The maximum zone-centre phonon frequency without LO shift, elastic constant C11 and lattice parameter a of 11 crystals of space group R3m, calculated at the PBE+D3(BJ) level with CP2K 2026.2, are listed in the table. Mean atomic masses were obtained from the formulae rather than from the calculations.

```
crystal      max. phonon at Γ, no LO shift (cm⁻¹)  C11 (GPa)   a (Å)  mean atomic mass (u)
BiSbS3                                      280.3        102  3.9680                  85.4
LiAlS2                                      571.4         97  3.7394                  24.5
GeSnP2                                      410.3         94  3.7776                  63.3
GePbP2                                      412.0         81  3.8447                  85.4
AlGaIn2Sb4                                  313.2         80  4.5021                 101.7
LiAlSe2                                     467.0         79  3.9617                  48.0
Ga2In2Sb3As                                 241.4         79  4.4194                 101.2
CdSnBiP                                     291.4         77  4.4417                 117.8
LiAlTe2                                     437.7         64  4.3080                  72.3
InAuSb2                                     165.0         59  4.5008                 138.8
Cd2BiCl                                     154.5         39  4.8871                 117.3
```

Among the crystals listed, BiSbS3 exhibits the highest elastic constant C11, at 102 GPa, while Cd2BiCl exhibits the lowest, at 39 GPa. Crystals with a higher elastic constant C11 tend to show a smaller lattice parameter a. This tendency is not followed by AlGaIn2Sb4 and LiAlTe2. Although the elastic constant C11 of AlGaIn2Sb4 is higher (80 GPa against 64 GPa), its lattice parameter a of 4.5021 Å is larger than the 4.3080 Å of LiAlTe2. The trend is also broken by BiSbS3 and GeSnP2, since the elastic constant C11 of BiSbS3 (102 GPa) is higher than that of GeSnP2 (94 GPa), while the lattice parameter a of BiSbS3 (3.9680 Å) is larger than that of GeSnP2 (3.7776 Å). For the series LiAlS2 97 GPa, LiAlSe2 79 GPa, LiAlTe2 64 GPa, obtained by moving one element down its group, each step is accompanied by a decrease in elastic constant C11.